This table gives 9 gold-doped crystals with their change in volume per atom, distance to the site's neighbours and substitution energy, calculated in MACE with MACE-MPA-0+D3(BJ).

<table>
<tr><th>crystal</th><th>crystal structure</th><th>defect</th><th>change in volume (%)</th><th>mean distance to neighbours (Å)</th><th>substitution energy (eV)</th></tr>
<tr><td>SrTiO3</td><td>I4/mcm</td><td>Au-doped, cell of 40 atoms</td><td>1.239</td><td>2.05</td><td>10.954</td></tr>
<tr><td>MgAl2SiO6</td><td>P-3m1</td><td>Au-doped, cell of 40 atoms</td><td>1.043</td><td>2.17</td><td>7.836</td></tr>
<tr><td>WS2</td><td>P6_3/mmc</td><td>Au-doped, cell of 24 atoms</td><td>2.373</td><td>2.51</td><td>5.087</td></tr>
<tr><td>MgSiN2</td><td>Pna2_1</td><td>Au-doped, cell of 32 atoms</td><td>1.380</td><td>2.25</td><td>5.012</td></tr>
<tr><td>ZnGeO3</td><td>R-3</td><td>Au-doped, cell of 40 atoms</td><td>2.149</td><td>2.14</td><td>4.842</td></tr>
<tr><td>ZnN2O6</td><td>Pa-3</td><td>Au-doped, cell of 36 atoms</td><td>3.365</td><td>2.37</td><td>3.525</td></tr>
<tr><td>CdCuAgSiS4</td><td>I-4</td><td>Au-doped, cell of 32 atoms</td><td>−0.813</td><td>2.50</td><td>1.462</td></tr>
<tr><td>Zn5Te4Se</td><td>R3m</td><td>Au-doped, cell of 40 atoms</td><td>0.668</td><td>2.71</td><td>1.197</td></tr>
<tr><td>Y2NiPdBi2</td><td>R3m</td><td>Au-doped, cell of 24 atoms</td><td>2.128</td><td>2.92</td><td>0.029</td></tr>
</table>

A higher substitution energy generally goes with a smaller distance to the site's neighbours here, though not in every case. One exception: the substitution energy of Au-doped WS2 is higher than that of Au-doped ZnGeO3, 5.087 eV against 4.842 eV, yet its distance to the site's neighbours, 2.51 Å, is larger than 2.14 Å. The 4 crystals that contain oxygen have a mean substitution energy of 6.789 eV, the rest 2.557 eV. Substitution energy spans from 0.029 eV for Au-doped Y2NiPdBi2 to 10.954 eV for Au-doped SrTiO3.

All defects are neutral, with energies referred to atoms exchanged with the pure elements.